Computed elastic constant C13, Young's modulus, elastic constant C33 and elastic constant C12 for crystals that contain gallium

Below: elastic constant C13, Young's modulus, elastic constant C33 and elastic constant C12 for 18 crystals that contain gallium, as calculated with PBE+D3(BJ) in GPAW.

| crystal | structure | C13 (GPa) | Young's modulus (GPa) | C33 (GPa) | C12 (GPa) |
|---|---|---|---|---|---|
| Ga2SeS | P3m1 | 11.5 | 51 | 36 | 27.66 |
| GaIn3Te2Se2 | P3m1 | 12.1 | 38 | 33 | 18.81 |
| Ga2TeSe | P-3m1 | 10.7 | 45 | 38 | 21.27 |
| GaIn5Se5S | P3m1 | 14.5 | 41 | 37 | 22.30 |
| GaS | P6_3/mmc | 10.7 | 53 | 40 | 29.66 |
| GaInS2 | P6_3mc | 12.0 | 47 | 40 | 27.07 |
| GaSe | P6_3/mmc | 10.5 | 47 | 39 | 24.66 |
| Ga4Te3S | P3m1 | 11.9 | 44 | 38 | 21.04 |
| Ga3As2P | P3m1 | 36.7 | 111 | 151 | 45.42 |
| GaInSe2 | P6_3mc | 11.2 | 42 | 39 | 22.47 |
| GaCuS2 | P4/mmm | 70.5 | 130 | 184 | 70.85 |
| GaIn3Te4 | P3m1 | 13.5 | 37 | 34 | 17.21 |
| GaInS2 | P3m1 | 12.8 | 48 | 38 | 28.27 |
| Al2GaAs2P | I-4m2 | 57.8 | 108 | 113 | 31.21 |
| GaIn3Se4 | P3m1 | 13.2 | 41 | 37 | 22.84 |
| GaSe | R3m | 12.0 | 49 | 36 | 24.75 |
| GaTe | P6_3/mmc | 10.2 | 43 | 36 | 19.78 |
| Ga2TeSe | P6_3mc | 11.0 | 44 | 38 | 20.13 |

- Crystals with a higher elastic constant C12 mostly had a higher Young's modulus as well.
- Against this tendency, the Young's modulus of GaIn3Se4 (41 GPa) was lower than that of Ga4Te3S (44 GPa), even though GaIn3Se4 had the higher elastic constant C12 (22.84 GPa against 21.04 GPa).
- For the 6 crystals that contain tellurium, the mean elastic constant C12 came to 19.71 GPa. For the remaining crystals it came to 31.43 GPa.